The table below lists the volume per atom, density and longitudinal speed of sound of 7 crystals with the zinc-blende structure, all calculated with rSCAN in GPAW.

| crystal | volume per atom (Å³) | density (g/cm³) | longitudinal speed of sound (km/s) |
|---|---|---|---|
| GaP | 20.54 | 4.07 | 6.41 |
| AlAs | 22.89 | 3.70 | 6.07 |
| AlSb | 29.35 | 4.21 | 4.87 |
| InAs | 28.41 | 5.54 | 4.15 |
| CuCl | 19.22 | 4.28 | 4.04 |
| CuBr | 22.79 | 5.23 | 3.50 |
| CuI | 27.69 | 5.71 | 3.33 |

The longitudinal speed of sound and the density broadly run against each other here: where the first is higher, the second is usually lower. One pair that goes against the trend is GaP and AlAs. The longitudinal speed of sound is 6.41 km/s for GaP and 6.07 km/s for AlAs, while the density is 4.07 g/cm³ and 3.70 g/cm³, so the density of GaP is higher despite its higher longitudinal speed of sound. GaP has the highest longitudinal speed of sound in the table at 6.41 km/s, while CuI has the lowest at 3.33 km/s. The mean longitudinal speed of sound is 3.62 km/s over the 3 crystals that contain copper and 5.38 km/s over the others. The longitudinal speed of sound decreases monotonically through CuCl 4.04 km/s, CuBr 3.50 km/s, CuI 3.33 km/s, which differ only by one element moving down its group.